I ran PBEsol calculations in the unnamed plane-wave code for 12 films that contain aluminium. The table gives the resulting surface energy, electron affinity and minimum direct gap for each of them.

```
crystal            crystal structure    film  surface energy (J/m²)  electron affinity (eV)  minimum direct gap (eV)
Al2GaAsP2(010)                  Imm2   5.9 Å                    1.0                     5.2                     0.56
ZnAl4As4Se(11-20)                R3m   6.0 Å                    0.8                     5.0                     0.35
Al2GaAs3(11-20)                 P3m1  10.0 Å                    0.8                     4.5                     1.00
Al2In2PN3(010)                    Cm   5.3 Å                    1.2                     4.5                     0.85
AlGa3As2P2(010)                   Cm   9.8 Å                    0.8                     4.5                     1.21
Ga3AlAs4(11-20)                  R3m  10.0 Å                    0.7                     4.4                     1.00
ScAl2InO6(010)                P2_1/c   5.1 Å                    1.2                     4.2                     2.15
AlGa2Sb3(110)                 C222_1  17.4 Å                    0.8                     4.1                     0.58
AlP(10-10)                  wurtzite  16.7 Å                    0.9                     4.0                     1.82
GaAlN2(11-20)                    R3m   9.4 Å                    2.2                     3.7                     2.15
AlGaInAs3(10-10)              P6_3mc   3.5 Å                    0.5                     3.6                     1.50
Sc4AlGaN6(010)                  C2/m   9.2 Å                    2.7                     2.5                     1.07
```

In most cases, the crystals whose electron affinity is larger are those whose minimum direct gap is smaller. There are exceptions, such as ScAl2InO6(010) and Sc4AlGaN6(010): ScAl2InO6(010) has the larger electron affinity (4.2 eV against 2.5 eV), yet its minimum direct gap is larger (2.15 eV against 1.07 eV).